**Calculated maximum shift of a host atom, gap between filled and empty levels and defect formation energy of point defects in crystals that contain oxygen**

This table holds calculated maximum shift of a host atom, gap between filled and empty levels and defect formation energy for 6 point defects in crystals that contain oxygen. The method was r2SCAN+D3(BJ)-ATM, and the program was the unnamed code.

```
crystal,crystal structure,defect,max. shift of a host atom (Å),gap between filled and empty levels (eV),defect formation energy (eV)
MgVO2,C2/m,"Li interstitial, cell of 33 atoms",0.233,0.0,5.2
Na6S5O,P31m,"Na vacancy (11-fold site), cell of 35 atoms",0.610,0.0,2.5
InHO2,Pmn2_1,"H interstitial, cell of 33 atoms",0.450,0.0,1.4
Y2Si2O7,C2/m,"O vacancy (site 2 of 3), cell of 32 atoms",0.293,4.6,6.2
Na3ClO,Pm-3m,"Cl vacancy, cell of 39 atoms",0.035,0.0,5.1
Ba2CuO2F,R-3m,"O vacancy, cell of 41 atoms",0.171,1.4,5.2
```

The defect formation energy spans from 1.4 eV for the H interstitial in InHO2 to 6.2 eV for the O vacancy in Y2Si2O7. In most cases, where the gap between filled and empty levels is larger, the defect formation energy is higher. The defects are neutral. Their energies are for atoms exchanged with the pure elements.